Using VASP 6.6.1 with HSE06, the band gaps were calculated for 13 crystals that contain silver, and the table below gives the values. The mean atomic mass follows from the chemical formula alone and is not a result of the calculations.

| crystal | structure | mean atomic mass (u) | band gap (eV) |
|---|---|---|---|
| Ag2SiSe3 | Cmc2_1 | 80.1 | 1.587 |
| InCoAgSe3 | Cm | 86.4 | 1.084 |
| GaInAg2S4 | I-42m | 66.1 | 1.578 |
| CdAg2SnTe3S | P1 | 107.7 | 0.988 |
| Ag2MoO4 | spinel | 53.7 | 3.650 |
| AlGaAg2Te4 | Pc | 102.9 | 1.503 |
| CaInAgSe3 | Cm | 83.3 | 1.312 |
| AlAgO2 | I-42d | 41.7 | 2.324 |
| Ag2HgSiTeSe3 | Cm | 101.1 | 0.801 |
| Ag4WMoO8 | F-43m | 59.9 | 3.495 |
| Ga2CuAgO4 | P-6m2 | 46.9 | 1.708 |
| MgAgSb | half-Heusler | 84.6 | 0.000 |
| ZnInAgTe3 | Cm | 111.8 | 1.002 |

At one end of the range lies Ag2MoO4, with a band gap of 3.650 eV. At the other lies MgAgSb, with 0.000 eV. In most cases, a crystal with a higher mean atomic mass has a smaller band gap.

Against this trend, AlGaAg2Te4 has a higher mean atomic mass than MgAgSb (102.9 u and 84.6 u), but a band gap that is larger, 1.503 eV as opposed to 0.000 eV. Further, the band gap of Ag2MoO4 (3.650 eV) is larger than that of AlAgO2 (2.324 eV), even though Ag2MoO4 has the higher mean atomic mass of the two, with 53.7 u against 41.7 u. The 4 crystals that contain oxygen have a mean band gap of 2.794 eV, the others one of 1.095 eV. Whether all of these crystals can actually be made is not shown by calculations of this kind, and some of them exist only on paper.